For 10 point defects in crystals that contain manganese, maximum atomic spin moment and maximum gap near the Fermi level were calculated with r2SCAN, using VASP. The table gives the results. These calculations used structures already relaxed with PBE.

| crystal | crystal structure | defect | max. spin moment of an atom (μB) | max. gap near the Fermi level (eV) |
|---|---|---|---|---|
| CaLi3MnN3 | R-3 | Sb-doped, cell of 32 atoms | 2.884 | 0.546 |
| Mn3O4 | I4_1/amd | Cd-doped, cell of 28 atoms | 4.435 | 0.656 |
| TiMnO3 | R3c | Mn vacancy, cell of 39 atoms | 4.434 | 0.683 |
| MnS | R-3m | Fe-doped, cell of 28 atoms | 4.321 | 0.750 |
| Li2MgMn3O8 | R-3m | Li-on-Mn antisite, cell of 28 atoms | 2.898 | 1.112 |
| MnSe | R-3m | Sb-doped, cell of 28 atoms | 4.357 | 1.170 |
| ZrMnO3 | R3c | In-doped, cell of 40 atoms | 4.480 | 1.290 |
| Rb3Mn2Cl7 | I4/mmm | Mn interstitial, cell of 25 atoms | 4.462 | 1.381 |
| MgMn3F8 | Immm | O interstitial, cell of 25 atoms | 4.621 | 1.675 |
| CsMnI3 | P6_3/mmc | Mn vacancy, cell of 29 atoms | 4.443 | 1.776 |

The maximum gap near the Fermi level ranges from 0.546 eV for Sb-doped CaLi3MnN3 to 1.776 eV for the Mn vacancy in CsMnI3. Sorting by maximum atomic spin moment brings out a trend. A larger maximum atomic spin moment generally means a larger maximum gap near the Fermi level. Against the trend, Cd-doped Mn3O4 has a larger maximum atomic spin moment than the Li-on-Mn antisite in Li2MgMn3O8, 4.435 μB against 2.898 μB, and a maximum gap near the Fermi level that is smaller, 0.656 eV against 1.112 eV. Nearly equal maximum atomic spin moment (4.435 μB for Cd-doped Mn3O4, 4.462 μB for the Mn interstitial in Rb3Mn2Cl7) comes here with clearly different maximum gap near the Fermi level, 0.656 eV against 1.381 eV.